On the elastic constant C11, longitudinal speed of sound and Young's modulus of crystals of two elements

Listed below are the elastic constant C11, longitudinal speed of sound and Young's modulus of 10 crystals of two elements, each of them calculated at the WC level with Quantum ESPRESSO 7.5.

```json
[
  {"crystal": "LaMg", "structure": "CsCl type", "C11 (GPa)": 49, "longitudinal speed of sound (km/s)": 3.813, "Young's modulus (GPa)": 53.57},
  {"crystal": "HgTe", "structure": "zinc blende", "C11 (GPa)": 52, "longitudinal speed of sound (km/s)": 2.781, "Young's modulus (GPa)": 37.06},
  {"crystal": "HgS", "structure": "zinc blende", "C11 (GPa)": 70, "longitudinal speed of sound (km/s)": 3.252, "Young's modulus (GPa)": 41.65},
  {"crystal": "ZnIn2", "structure": "fluorite", "C11 (GPa)": 71, "longitudinal speed of sound (km/s)": 3.092, "Young's modulus (GPa)": 36.83},
  {"crystal": "Au2O", "structure": "Pn-3m", "C11 (GPa)": 123, "longitudinal speed of sound (km/s)": 3.049, "Young's modulus (GPa)": 6.95},
  {"crystal": "IrSi2", "structure": "fluorite", "C11 (GPa)": 209, "longitudinal speed of sound (km/s)": 4.988, "Young's modulus (GPa)": 69.30},
  {"crystal": "Al3Rh", "structure": "Cu3Au type", "C11 (GPa)": 215, "longitudinal speed of sound (km/s)": 6.266, "Young's modulus (GPa)": 131.42},
  {"crystal": "CoSi2", "structure": "fluorite", "C11 (GPa)": 259, "longitudinal speed of sound (km/s)": 7.541, "Young's modulus (GPa)": 191.96},
  {"crystal": "TiPd3", "structure": "Cu3Au type", "C11 (GPa)": 306, "longitudinal speed of sound (km/s)": 5.723, "Young's modulus (GPa)": 260.26},
  {"crystal": "TiPt3", "structure": "Cu3Au type", "C11 (GPa)": 381, "longitudinal speed of sound (km/s)": 4.920, "Young's modulus (GPa)": 316.41}
]
```

The highest longitudinal speed of sound in the table is found for CoSi2, namely 7.541 km/s, and the lowest for HgTe, namely 2.781 km/s. In most cases, a crystal whose Young's modulus is higher than that of another also has the higher longitudinal speed of sound of the two, though some pairs depart from this pattern. The comparison between TiPt3 and Al3Rh does not fit this picture. The Young's modulus of TiPt3 is 316.41 GPa, higher than the 131.42 GPa of Al3Rh, but the longitudinal speed of sound of TiPt3 is lower, at 4.920 km/s compared with 6.266 km/s.